## Data memo: lattice parameter a and density of crystals of space group I-43m that contain silicon

Calculations with PBE in VASP 6.6.1 gave the lattice parameter a and density shown below for 6 crystals of space group I-43m that contain silicon. The mean atomic mass is not a calculated result. It follows from the chemical formula. PBE usually gives volumes slightly larger than measured, and so densities slightly too low.

| crystal | a (Å) | density (g/cm³) | mean atomic mass (u) |
|---|---|---|---|
| Zr4Si3 | 6.4591 | 5.535 | 64.2 |
| Mo3Si4 | 6.0234 | 6.082 | 57.2 |
| Si4O | 5.3655 | 2.759 | 25.7 |
| Si3Sn2 | 7.5014 | 5.061 | 64.3 |
| Si4N | 5.3342 | 2.764 | 25.3 |
| SiSe4 | 6.3173 | 4.531 | 68.8 |

Of all entries, Si3Sn2 has the largest lattice parameter a (7.5014 Å). The smallest belongs to Si4N (5.3342 Å). Sorting by mean atomic mass shows a tendency: a higher mean atomic mass is usually paired with a larger lattice parameter a. SiSe4 departs from the tendency relative to Zr4Si3: a higher mean atomic mass (68.8 u against 64.2 u) with a smaller lattice parameter a (6.3173 Å against 6.4591 Å).